For 12 crystals with the zinc-blende structure we list here the minimum direct gap, elastic constant C44, Debye temperature and estimated Vickers hardness, which were obtained from calculations with r2SCAN+D3(BJ), carried out in VASP 6.6.1.

| crystal | minimum direct gap (eV) | C44 (GPa) | elastic Debye temperature (K) | estimated Vickers hardness (GPa) |
|---|---|---|---|---|
| InAs | 0.161 | 39 | 249 | 4.38 |
| GaSb | 0.505 | 40 | 260 | 4.88 |
| AlSb | 2.125 | 42 | 298 | 4.92 |
| InP | 1.121 | 47 | 306 | 5.27 |
| GaAs | 1.052 | 60 | 348 | 7.16 |
| AlAs | 2.750 | 59 | 408 | 6.87 |
| GaP | 2.454 | 76 | 457 | 8.94 |
| SnC | 1.007 | 125 | 483 | 13.96 |
| AlP | 4.055 | 68 | 569 | 7.89 |
| BAs | 3.453 | 161 | 706 | 21.07 |
| BP | 3.665 | 204 | 1111 | 26.97 |
| SiC | 5.074 | 268 | 1201 | 31.23 |

Comparing the Debye temperature with the minimum direct gap, one finds that the two mostly rise together, a higher Debye temperature going with a larger minimum direct gap in most of the table. A departure from this tendency is seen for SnC and AlSb. Of the two, SnC has the higher Debye temperature, 483 K compared with 298 K, whereas its minimum direct gap, 1.007 eV, is smaller than the 2.125 eV of AlSb.